The band gaps of crystals of space group F-43m

Here we turn to 9 crystals of space group F-43m. Their band gaps, as calculated with r2SCAN+D3(BJ) in GPAW, are listed in the table that follows. The starting point for these calculations was a set of structures already relaxed with PBEsol. The column for the mean atomic mass requires no calculation, as it is given by the formula of each crystal.

| crystal | band gap (eV) | mean atomic mass (u) |
|---|---|---|
| Li2AuSn | 0.00 | 82.4 |
| Li2AuGe | 0.00 | 70.9 |
| Li2GaAu | 0.00 | 70.1 |
| In5AgS8 | 0.48 | 67.0 |
| GaAlAs2 | 1.30 | 61.6 |
| Li2AgSn | 0.00 | 60.1 |
| MgGa4CdO8 | 2.89 | 38.8 |
| MgAl4CdO8 | 4.31 | 26.6 |
| Mg4SiSnO8 | 3.96 | 26.6 |

Splitting the table into the 3 crystals that contain oxygen and those that do not, we find mean values of the band gap of 3.72 eV and 0.30 eV respectively. In most cases, a crystal with a larger band gap has a lower mean atomic mass, though this should be read as a tendency rather than a strict rule. The tendency does not hold for In5AgS8 and Li2AgSn. With a larger band gap (0.48 eV against 0.00 eV), In5AgS8 still has a higher mean atomic mass (67.0 u against 60.1 u).